The values in the table below are the formation energy and mean nearest-neighbour distance of 7 crystals of three elements, calculated with SevenNet-l3i5 using SevenNet 0.13.0. I included the mean atomic mass, though it comes from the formula alone and not from the calculations.

| crystal | formation energy (eV/atom) | mean nearest-neighbour distance (Å) | mean atomic mass (u) |
|---|---|---|---|
| ScAl3N4 (P-43m) | -1.4056 | 1.943 | 22.7 |
| KZn2Ga2 (P4/nmm) | -0.0806 | 2.807 | 61.9 |
| Ga2TeS2 (I4_1md) | -0.5708 | 2.380 | 66.2 |
| Cd3SeS2 (Cm) | -0.6329 | 2.591 | 80.1 |
| LiAl2Hg2 (P4/nmm) | -0.0302 | 2.737 | 92.4 |
| ScSbTe3 (Immm) | -0.4696 | 2.952 | 109.9 |
| InPt5As (P4/mmm) | -0.3598 | 2.641 | 166.4 |

The formation energy and the mean nearest-neighbour distance broadly go together here, so that a higher formation energy usually comes with a larger mean nearest-neighbour distance. LiAl2Hg2 and ScSbTe3 go against the trend. With a formation energy of -0.0302 eV/atom, LiAl2Hg2 lies above ScSbTe3 at -0.4696 eV/atom, while its mean nearest-neighbour distance is smaller, at 2.737 Å against 2.952 Å. The mean nearest-neighbour distance ranges from 1.943 Å for ScAl3N4 up to 2.952 Å for ScSbTe3.